Table of maximum atomic spin moment and lattice parameter a for crystals with the spinel structure

We calculated the maximum atomic spin moment and lattice parameter a of 15 crystals with the spinel structure with PBEsol, using Quantum ESPRESSO. The results are listed below.

| crystal | max. spin moment of an atom (μB) | a (Å) |
|---|---|---|
| Ga2FeO4 | 3.2 | 8.374 |
| GeFe2O4 | 3.4 | 8.344 |
| Cr2CdS4 | 2.7 | 10.158 |
| MgFe2O4 | 3.7 | 8.431 |
| Fe2GeC4 | 1.4 | 8.153 |
| CuRh2O4 | 0.2 | 8.479 |
| Al2CoO4 | 2.4 | 8.093 |
| Cr2NiO4 | 2.2 | 8.218 |
| Co2SiO4 | 2.5 | 8.062 |
| Cr2HgS4 | 2.7 | 10.166 |
| NiRh2O4 | 1.2 | 8.436 |
| ZnFe2S4 | 0.9 | 9.512 |
| GaFe2O4 | 3.6 | 8.354 |
| V2CuS4 | 1.2 | 9.694 |
| Al2NiO4 | 1.5 | 8.075 |

Of all entries, Cr2HgS4 has the largest lattice parameter a (10.166 Å) and Co2SiO4 the smallest lattice parameter a (8.062 Å). The maximum atomic spin moment does not follow the lattice parameter a in any clear way here. With a lattice parameter a of 8.431 Å for MgFe2O4 and 8.436 Å for NiRh2O4, the two are close, yet their maximum atomic spin moments differ: 3.7 μB against 1.2 μB.